We consider here 12 crystals of two elements, whose minimum optical phonon frequency and maximum zone-centre phonon frequency without LO shift were computed with SevenNet-0 in SevenNet 0.13.0 and are listed in the table that follows. The mean atomic mass requires no calculation, being determined by the composition.

| crystal | structure | min. optical phonon at Γ (cm⁻¹) | mean atomic mass (u) | max. phonon at Γ, no LO shift (cm⁻¹) |
|---|---|---|---|---|
| Li3N | P6/mmm | −134 | 8.7 | 789.33 |
| PtRu5 | Pmmn | −89 | 116.7 | 234.56 |
| Sr3Bi4 | Fdd2 | 18 | 157.0 | 87.67 |
| InHg | R-3m | 32 | 157.7 | 67.56 |
| Ge3Sn | P-4m2 | 40 | 84.1 | 198.38 |
| TaHg3 | Cu3Au type | 41 | 195.7 | 122.24 |
| In2Co | I4/mcm | 44 | 96.2 | 213.21 |
| Nb2W3 | C2/m | 65 | 147.5 | 188.75 |
| AgRu | P4/mmm | 88 | 104.5 | 217.15 |
| Zr3Sn | Fm-3m | 109 | 98.1 | 142.02 |
| CoCu | R-3m | 109 | 61.2 | 250.83 |
| ReO3 | ReO3 type | 118 | 58.6 | 596.02 |

Of the crystals in the table, ReO3 has the highest minimum optical phonon frequency, at 118 cm⁻¹, and Li3N the lowest, at −134 cm⁻¹. The minimum optical phonon frequency does not appear to follow the mean atomic mass in any consistent way here. In the table of phonon frequencies, a negative value denotes an imaginary frequency, which indicates that the structure is not stable in this form.